## A table of crystals of space group Pnma with their density and mean nearest-neighbour distance

This table holds calculated density and mean nearest-neighbour distance for 10 crystals of space group Pnma. The method was MACE-MPA-0, run in MACE.

| crystal | density (g/cm³) | mean nearest-neighbour distance (Å) |
|---|---|---|
| Rb2Te | 3.505 | 3.64 |
| InS | 5.110 | 2.60 |
| CaZrS3 | 3.405 | 2.59 |
| HfMoSi | 10.147 | 2.59 |
| RhGe | 9.424 | 2.49 |
| PbF2 | 8.041 | 2.45 |
| CoRhAs | 9.940 | 2.35 |
| Mo3C2 | 9.295 | 2.17 |
| ZnIn2O4 | 6.276 | 2.02 |
| MnO2 | 4.492 | 1.93 |

The mean nearest-neighbour distance ranges from 1.93 Å for MnO2 to 3.64 Å for Rb2Te. There is no clear link between mean nearest-neighbour distance and density in this table.